Listed here are 8 crystals of space group F-43m with their volume per atom and density. These are calculated values, obtained with PBE in VASP, not measurements. Unlike the other columns, the mean atomic mass was not calculated but simply taken from the formula. The densities here are likely slightly too low, because PBE usually gives volumes a little larger than measured.

```
crystal  volume per atom (Å³)  mean atomic mass (u)  density (g/cm³)
MgO5                     15.6                    17              1.8
Mg5ZrN2                  22.4                    30              2.2
SiP5                     15.1                    30              3.4
GaCo4                    14.6                    61              7.0
ZrHfGe4                  18.9                    93              8.2
TaGa2                    18.9                   107              9.4
BaMo2                    24.5                   110              7.4
Ta4TeI                   21.6                   163             12.6
```

The highest density in the table belongs to Ta4TeI (12.6 g/cm³). The lowest density belongs to MgO5 (1.8 g/cm³). As a rule, crystals with a higher density also have a higher mean atomic mass, though the tendency is not strict. One exception is ZrHfGe4. Its density is higher than that of BaMo2 (8.2 g/cm³ against 7.4 g/cm³), yet its mean atomic mass is lower (93 u against 110 u). For BaMo2, the heavier atoms would by themselves give a higher density than for ZrHfGe4. Its atoms, however, take up more room (24.5 Å³ per atom against 18.9 Å³), and this is what makes BaMo2 the less dense of the two.